Computed density and volume per atom of crystals of three elements

We calculated the density and volume per atom of 6 crystals of three elements. The method was PBE, and the program was VASP. The results are in the table. No calculation was needed for the mean atomic mass. The formula fixed it.

\begin{tabular}{lrrrr}
\hline
crystal & structure & density (g/cm³) & volume per atom (Å³) & mean atomic mass (u) \\
\hline
CaAl6C & R-3 & 2.5 & 17.44 & 26.7 \\
Al5InAs6 & P3m1 & 4.0 & 24.47 & 58.3 \\
MgCdTe2 & P-4m2 & 4.6 & 35.37 & 98.0 \\
MgGeSe3 & R-3c & 4.7 & 23.37 & 66.8 \\
BaHf2O5 & F-43m & 5.5 & 21.68 & 71.8 \\
KZn5Ir & P4/mmm & 5.9 & 22.27 & 79.7 \\
\hline
\end{tabular}

- A higher mean atomic mass generally went with a higher density. This was a tendency, not a strict rule.
- MgCdTe2 went against this. Its mean atomic mass was higher than that of BaHf2O5 (98.0 u against 71.8 u). Yet its density was lower: 4.6 g/cm³ against 5.5 g/cm³.
- Why was MgCdTe2 less dense than BaHf2O5 despite its heavier atoms? Its atoms took up more room, 35.37 Å³ against 21.68 Å³. Density is mean atomic mass divided by volume per atom, so the volume settled it.
- The density ranged from 2.5 g/cm³ for CaAl6C to 5.9 g/cm³ for KZn5Ir.

The volumes came from PBE, which usually gives them slightly too large. The densities are slightly too low as a result.